Crystals of three elements, calculated density, formation energy and volume per atom

For 9 crystals of three elements, the density, formation energy and volume per atom were calculated with r2SCAN in the unnamed plane-wave code. The values are given below. Unlike the other columns, the mean atomic mass is fixed by the formula.

| crystal | structure | mean atomic mass (u) | density (g/cm³) | formation energy (eV/atom) | volume per atom (Å³) |
|---|---|---|---|---|---|
| InRu2Pb3 | Fmmm | 156 | 11.13 | 0.31 | 23.3 |
| PtPb3P2 | P1 | 146 | 9.50 | -0.08 | 25.6 |
| AlGa2Co2 | P-3m1 | 57 | 7.09 | -0.24 | 13.3 |
| Pt3TeO6 | R3 | 81 | 10.09 | -0.26 | 13.3 |
| YZnSn | P6_3/mmc | 91 | 6.71 | -0.61 | 22.5 |
| Ti2WSi2 | P4/mbm | 67 | 7.60 | -0.71 | 14.7 |
| Cr2FeS4 | spinel | 41 | 3.88 | -0.95 | 17.6 |
| TiWO4 | Cmmm | 49 | 7.58 | -2.62 | 10.8 |
| NaTa2O5 | Cmmm | 58 | 7.94 | -2.82 | 12.2 |

The volume per atom and the formation energy tend to increase together. Against the tendency, the formation energy of Cr2FeS4 is lower than that of AlGa2Co2 (-0.95 eV/atom against -0.24 eV/atom), although Cr2FeS4 has the larger volume per atom (17.6 Å³ against 13.3 Å³). Mean volume per atom: 12.1 Å³ for the 3 crystals that contain oxygen, 19.5 Å³ for all others.